We calculated transverse speed of sound and shear modulus for 9 crystals that contain cobalt with PBEsol, using the unnamed plane-wave code. The table gives the results.

| crystal | structure | transverse speed of sound (km/s) | shear modulus (GPa) |
|---|---|---|---|
| ThCo2 | cubic Laves | 1.8 | 42.92 |
| FeCoRuGe | F-43m | 2.9 | 81.31 |
| LuCoRh | Imma | 2.2 | 59.60 |
| Al3CoNiCu | Amm2 | 3.3 | 64.45 |
| HfAlCoRh | P4mm | 2.4 | 63.05 |
| Al3Co | P6_3/mmc | 4.1 | 69.41 |
| ZrCo2 | cubic Laves | 3.4 | 100.27 |
| TiTaCo6 | P-6m2 | 3.4 | 124.37 |
| TiCo2O4 | spinel | 3.1 | 52.29 |

Of the crystals listed, TiTaCo6 has the highest shear modulus (124.37 GPa) and ThCo2 the lowest shear modulus (42.92 GPa). A higher transverse speed of sound generally goes with a higher shear modulus in this set. One exception is Al3CoNiCu compared with FeCoRuGe: its transverse speed of sound is higher (3.3 km/s against 2.9 km/s), but its shear modulus is lower (64.45 GPa against 81.31 GPa).